### Outward shift of the neighbours, defect formation energy and maximum shift of a host atom for a set of point defects in crystals that contain tin

Here we give the outward shift of the neighbours, defect formation energy and maximum shift of a host atom of 8 point defects in crystals that contain tin. The values come from PBEsol calculations in the unnamed code.

| crystal | crystal structure | defect | mean outward shift of neighbours (Å) | defect formation energy (eV) | max. shift of a host atom (Å) |
|---|---|---|---|---|---|
| CdSn4Se5 | I4/m | Cd-on-Se antisite (next to 2 Cd and 4 Sn), cell of 30 atoms | 0.011 | 1.903 | 0.101 |
| PtSnSe4 | – | Sn vacancy, sheet, cell of 35 atoms | -0.203 | 4.127 | 0.552 |
| CdCu2SnSe4 | I-42m | Sn vacancy, cell of 31 atoms | -0.256 | 2.907 | 0.256 |
| CdCu2SnO4 | P312 | O vacancy (3-fold site), cell of 23 atoms | -0.126 | 3.369 | 0.538 |
| Si3SnC4 | P3m1 | Si-on-C antisite (site 3 of 4), −1.5% biaxial strain in the (0001) plane, cell of 32 atoms | 0.220 | 3.898 | 0.289 |
| Ge7Sn | Pmn2_1 | Ge-on-Sn antisite, cell of 32 atoms | -0.117 | 0.257 | 0.141 |
| NiCuPd4Sn2 | Pmmm | Pd-on-Sn antisite, cell of 32 atoms | -0.014 | 1.170 | 0.060 |
| Si9Sn | R3m | Sn-on-Si antisite (site 9 of 9), cell of 30 atoms | 0.174 | -0.249 | 0.179 |

The Sn vacancy in PtSnSe4 has the largest maximum shift of a host atom in the table, 0.552 Å. The Pd-on-Sn antisite in NiCuPd4Sn2 has the smallest, 0.060 Å. Crystals with a higher defect formation energy mostly have a larger maximum shift of a host atom as well. There are exceptions. Compare the Cd-on-Se antisite in CdSn4Se5 and the Sn-on-Si antisite in Si9Sn: defect formation energy 1.903 eV and -0.249 eV, maximum shift of a host atom 0.101 Å and 0.179 Å. Here the crystal with the higher defect formation energy has the smaller maximum shift of a host atom, against the trend.